Table of Fermi velocity, volume per atom and density of states near the Fermi level for crystals of three elements

We computed the Fermi velocity, volume per atom and density of states near the Fermi level of 11 crystals of three elements at the PBE level in VASP, and the table gathers the values. We include the mean atomic mass for reference. It is obtained from the formula, not computed.

```
crystal     structure  mean Fermi velocity (×10⁵ m/s)  volume per atom (Å³)  mean atomic mass (u)  DOS within 0.2 eV of the Fermi level (states/eV per atom)
PdPtTe2           R3m                             7.5                 23.71                139.18                                                        0.5
PtTeSe           P3m1                             4.8                 23.54                133.88                                                        0.3
TaZnSb2           R3m                             2.1                 30.33                122.46                                                        0.8
CoAg2Pb       Heusler                             1.6                 18.91                120.47                                                        1.8
NiPtRu2          Cmmm                             3.4                 13.65                113.98                                                        1.6
Ga2AuPd       Heusler                             9.1                 16.25                110.71                                                        0.3
La2CoNi           R3m                             2.1                 25.95                 98.86                                                        1.2
YPdGe    half-Heusler                             2.6                 22.15                 89.32                                                        1.1
InCuSe2          C2/m                             4.4                 20.96                 84.08                                                        0.4
MnRh2Ge       Heusler                             3.8                 14.03                 83.35                                                        0.5
V2AlCu           P3m1                             2.3                 13.68                 48.10                                                        1.0
```

On the whole, the Fermi velocity falls as the density of states near the Fermi level rises. One exception is given by NiPtRu2 and TaZnSb2: the density of states near the Fermi level is higher for NiPtRu2 (1.6 states/eV per atom) than for TaZnSb2 (0.8 states/eV per atom), while the Fermi velocity is higher for NiPtRu2 (3.4 ×10⁵ m/s) than for TaZnSb2 (2.1 ×10⁵ m/s).